Calculations with LDA (VWN) in FLEUR were carried out for 6 crystals with the rutile structure that contain oxygen. The table gives the resulting band gaps. The crystal structures used in these calculations had previously been relaxed with r2SCAN. The mean atomic mass listed in the table is not a result of the calculations but follows directly from the chemical formula.

\begin{tabular}{lrr}
\hline
crystal & band gap (eV) & mean atomic mass (u) \\
\hline
RuO2 & 0.0 & 44.36 \\
SnO2 & 0.9 & 50.24 \\
SiO2 & 5.5 & 20.03 \\
IrO2 & 0.0 & 74.74 \\
TiO2 & 1.8 & 26.62 \\
PbO2 & 0.0 & 79.73 \\
\hline
\end{tabular}

In general, the band gap is smaller where the mean atomic mass is higher, with some exceptions. One departure from the trend concerns SnO2 and RuO2. With a mean atomic mass of 50.24 u, SnO2 lies above RuO2 at 44.36 u, but its band gap, 0.9 eV, is larger than that of RuO2, 0.0 eV.